Crystals that contain silicon: density of states near the Fermi level and net spin moment per atom

For 15 crystals that contain silicon, the density of states near the Fermi level and net spin moment per atom were calculated with LDA (VWN), using FLEUR. The results are given in the following table. The crystal structures had been relaxed beforehand with a different method, PBEsol. The column for mean atomic mass is obtained from the formula of each crystal and not from the calculations.

```
crystal         structure  DOS within 0.2 eV of the Fermi level (states/eV per atom)  mean atomic mass (u)  net moment per atom (μB)
CeCoSi             P4/nmm                                                       2.91                 75.71                     0.000
CoNiSi       half-Heusler                                                       1.55                 48.57                     0.318
TiTaSi       half-Heusler                                                       1.53                 85.63                     0.661
Ru3Si               Fm-3m                                                       1.49                 82.82                     0.334
VNiSi        half-Heusler                                                       1.39                 45.91                     0.270
V2MnSi            Heusler                                                       1.38                 46.23                     0.065
Fe3Si          Cu3Au type                                                       1.15                 48.91                     1.435
Co3Pd2RuSi3          Amm2                                                       1.00                 63.88                     0.000
Co2SiGe            P4/mmm                                                       0.95                 54.65                     0.238
Co3SiGe              Cmcm                                                       0.82                 55.50                     0.174
Co2Ni2SiGe           P3m1                                                       0.76                 55.99                     0.000
Co5Si3Ge2            P2/m                                                       0.73                 52.42                     0.167
Co2Pt2SiGe           P3m1                                                       0.72                101.46                     0.143
Fe2Si               P-3m1                                                       0.65                 46.59                     0.655
GdRu2Si2           I4/mmm                                                       0.55                 83.11                     1.418
```

The values of the net spin moment per atom and of the density of states near the Fermi level appear unrelated in this table.